# Numerical results for crystals that contain tantalum: formation energy, net spin moment per atom, volume per atom and density

The table lists the calculated formation energy, net spin moment per atom, volume per atom and density of 17 crystals that contain tantalum. All values were obtained with PBE+D3(BJ) in VASP 6.6.1.

| crystal | structure | formation energy (eV/atom) | net moment per atom (μB) | volume per atom (Å³) | density (g/cm³) |
|---|---|---|---|---|---|
| TaRe2SnSe3S5 | P3m1 | -0.3979 | 0.02 | 19.8 | 7.484 |
| TaFeP2Cl2 | P-6m2 | -0.4178 | 0.09 | 16.5 | 6.183 |
| TaRe3Te2S6 | P-6m2 | -0.4259 | 0.07 | 19.0 | 8.654 |
| HfTaVTe6 | P3m1 | -0.4556 | 0.14 | 25.8 | 8.409 |
| TaReSe4 | P-6m2 | -0.4709 | 0.06 | 20.3 | 9.306 |
| TaReW2Se8 | P-6m2 | -0.4929 | 0.00 | 20.2 | 9.370 |
| TaReW2Se8 | Pmm2 | -0.5184 | 0.02 | 19.8 | 9.554 |
| TaReSe3S | P3m1 | -0.5258 | 0.04 | 19.8 | 8.902 |
| TaVMo2Se8 | P-6m2 | -0.7041 | 0.07 | 20.0 | 7.292 |
| Ta2Re2SeS7 | P3m1 | -0.7444 | 0.02 | 18.2 | 7.896 |
| TaFeS4 | P-6m2 | -0.7656 | 0.24 | 17.3 | 5.853 |
| TaVSnS6 | P312 | -0.7927 | 0.13 | 19.8 | 5.059 |
| TaReW2S8 | P-6m2 | -0.8490 | 0.00 | 17.7 | 7.738 |
| TaMnS4 | P-6m2 | -0.8539 | 0.19 | 17.2 | 5.847 |
| HfTaVSe6 | P3m1 | -0.8978 | 0.12 | 21.4 | 7.635 |
| TaVW2S8 | Pmm2 | -1.0037 | 0.11 | 17.6 | 6.749 |
| HfTaVS6 | P3m1 | -1.2202 | 0.12 | 18.8 | 5.918 |

As a tendency, the crystals with the higher densities have the smaller net spin moments per atom. The tendency does not hold for HfTaVTe6 compared with TaFeP2Cl2. Although the density of HfTaVTe6 is higher, at 8.409 g/cm³ against 6.183 g/cm³, its net spin moment per atom of 0.14 μB is larger than the 0.09 μB of TaFeP2Cl2. The density of TaReW2S8, 7.738 g/cm³, is close to that of HfTaVSe6, 7.635 g/cm³. Their net spin moments per atom differ clearly: 0.00 μB against 0.12 μB. Averaged over the 8 crystals that contain rhenium, the net spin moment per atom is 0.03 μB. For the remaining crystals it is 0.13 μB.